Calculated band gaps for crystals of space group I4mm that contain oxygen

Listed below are 8 crystals of space group I4mm that contain oxygen with their band gaps, as calculated with PBE in GPAW. Structural relaxation had been carried out earlier with a different method, r2SCAN. Mean atomic masses were taken from the composition given by each formula and were not part of the calculated results.

```
crystal    band gap (eV)  mean atomic mass (u)
IrWO5               0.00                    65
ZrTiPb2O6           2.22                    65
HfWO5               1.57                    63
LaLuMgO4            2.94                    57
WSnO5               2.20                    55
VWO5                0.00                    45
TiWO5               0.76                    45
LaMgAlO4            2.51                    36
```

The 5 crystals that contain tungsten had a mean band gap of 0.91 eV, the others a mean of 2.56 eV. In these data, the band gap did not follow the mean atomic mass in any recognisable way.